We report the calculated elastic constant C12, minimum optical phonon frequency and Debye temperature of 14 crystals of space group F-43m that contain oxygen. All values come from MACE-MPA-0 runs in MACE 0.3.16.

| crystal | C12 (GPa) | min. optical phonon at Γ (cm⁻¹) | elastic Debye temperature (K) |
|---|---|---|---|
| Mg4SiSnO8 | 118 | 162.88 | 667 |
| ZnAl4CdO8 | 147 | 152.23 | 608 |
| BaSrTiNbO6 | 99 | 72.30 | 550 |
| BaSrTiSnO6 | 89 | -65.71 | 548 |
| Mg4ZrSnO8 | 109 | 134.32 | 541 |
| KBaHfNbO6 | 85 | 114.15 | 536 |
| BaSrHfTiO6 | 99 | -45.19 | 529 |
| MgTi4MnO8 | 139 | 103.17 | 422 |
| MgIn4CdO8 | 102 | 77.07 | 396 |
| ZnIn4CdO8 | 107 | 76.34 | 382 |
| Zn4TeO7 | 103 | 49.23 | 370 |
| In5CuO8 | 89 | 58.03 | 355 |
| SiGe6O8 | 41 | -86.11 | 303 |
| SiSn6O8 | 22 | -46.63 | 184 |

The highest elastic constant C12 belongs to ZnAl4CdO8 (147 GPa), the lowest to SiSn6O8 (22 GPa). In most cases, the elastic constant C12 is higher where the minimum optical phonon frequency is higher.

Compared with Zn4TeO7, KBaHfNbO6 has a higher minimum optical phonon frequency, 114.15 cm⁻¹ against 49.23 cm⁻¹, and nevertheless a lower elastic constant C12, 85 GPa against 103 GPa. Averaged over the 3 crystals that contain silicon, the elastic constant C12 is 60 GPa. The remaining crystals average 106 GPa. Where the tabulated phonon frequency is negative, it stands for an imaginary frequency. This signals that the structure cannot remain stable in this form.